The table that follows reports the ionisation energy, minimum direct gap and mean nearest-neighbour distance of 11 films that contain silicon, each calculated with PBEsol in Quantum ESPRESSO.

| crystal | crystal structure | film | ionisation energy (eV) | minimum direct gap (eV) | mean nearest-neighbour distance (Å) |
|---|---|---|---|---|---|
| SiO2(001) | – | 9 Å, O at the surface | 8.07 | 3.704 | 1.591 |
| TiSiN2O(010) | Cc | 11.6 Å | 5.23 | 1.877 | 1.698 |
| NaScSi2O6(001) | C2/c | 10.3 Å | 5.68 | 2.416 | 1.703 |
| Al2SiGeO7(010) | Cm | 11.8 Å | 7.14 | 3.022 | 1.716 |
| ZnSiN2(11-20) | R3m | 4.6 Å | 5.62 | 1.464 | 1.742 |
| La2Si3N4O3(100) | P-42_1m | 7.8 Å | 3.90 | 1.757 | 1.754 |
| SiGeO4(100) | Cmmm | 9.1 Å | 7.80 | 2.577 | 1.769 |
| TiSiO4(100) | C2/m | 13.3 Å | 5.82 | 1.748 | 1.795 |
| ZrSiO4(100) | I-4m2 | 7.4 Å | 5.83 | 3.519 | 1.798 |
| TiSiC2(11-20) | P3m1 | 6.5 Å | 4.32 | 0.852 | 1.865 |
| BaSiN2(001) | Cmce | 3.8 Å | 2.90 | 1.408 | 1.879 |

The largest minimum direct gap in the table belongs to SiO2(001) (3.704 eV), and the smallest belongs to TiSiC2(11-20) (0.852 eV). In general, the minimum direct gap is larger where the ionisation energy is higher, although the trend is not strict. An exception is ZnSiN2(11-20): its ionisation energy is higher than that of La2Si3N4O3(100) (5.62 eV against 3.90 eV), yet its minimum direct gap is smaller (1.464 eV against 1.757 eV).